# Lattice parameter a and density in crystals with the rock-salt structure

Here we collect the lattice parameter a and density of 9 crystals with the rock-salt structure. The values come from calculations with PET-OMAD-S+D3(BJ), run in UPET. The formula alone gives the mean atomic mass. No calculation is needed for it.

| crystal | mean atomic mass (u) | a (Å) | density (g/cm³) |
|---|---|---|---|
| AgI | 117.39 | 5.889 | 7.6 |
| BaS | 84.70 | 6.266 | 4.6 |
| BaO | 76.66 | 5.458 | 6.3 |
| CdS | 72.23 | 5.339 | 6.3 |
| RbF | 52.23 | 5.532 | 4.1 |
| KF | 29.05 | 5.230 | 2.7 |
| MgS | 28.18 | 5.112 | 2.8 |
| NaF | 20.99 | 4.578 | 2.9 |
| LiF | 12.97 | 3.953 | 2.8 |

- There is a trend between the mean atomic mass and the lattice parameter a. Crystals with a higher mean atomic mass mostly show a larger lattice parameter a.
- An exception is AgI. Its mean atomic mass of 117.39 u is higher than the 84.70 u of BaS. Its lattice parameter a of 5.889 Å is smaller than the 6.266 Å of BaS.
- The lattice parameter a is largest for BaS, at 6.266 Å. It is smallest for LiF, at 3.953 Å.
- Crystals that contain fluorine number 4. On average their lattice parameter a is 4.823 Å, against 5.613 Å for the others.
- Along LiF 3.953 Å, NaF 4.578 Å, KF 5.230 Å, RbF 5.532 Å, only one element is replaced, each time by the next one down its group. Each step raises the lattice parameter a.